The table below lists 7 crystals that contain nitrogen with their effective electron mass and band gap, all calculated with SCAN in VASP 6.6.1. For the structures, we relied on a prior relaxation with r2SCAN.

```
crystal             electron mass (mₑ)  band gap (eV)
Sc4Al3N7 (R3m)                     0.4          0.668
YSc2In2N5 (Amm2)                   0.3          0.999
Sc3Si2N3O4 (I-4m2)                 0.7          1.800
SiGe3Sn2N8 (Pm)                    0.2          1.807
Sc3Al3Ga2N8 (Cm)                   0.7          1.918
AlBN2 (Cm)                         0.7          2.695
Si6Ge3Sn3N16 (P1)                  0.3          3.019
```

Of all the crystals listed, Si6Ge3Sn3N16 has the largest band gap at 3.019 eV, while Sc4Al3N7 has the smallest at 0.668 eV. We see no clear link between the effective electron mass and the band gap for these crystals. On average, the band gap is 1.346 eV for the 4 crystals that contain scandium and 2.507 eV for all others.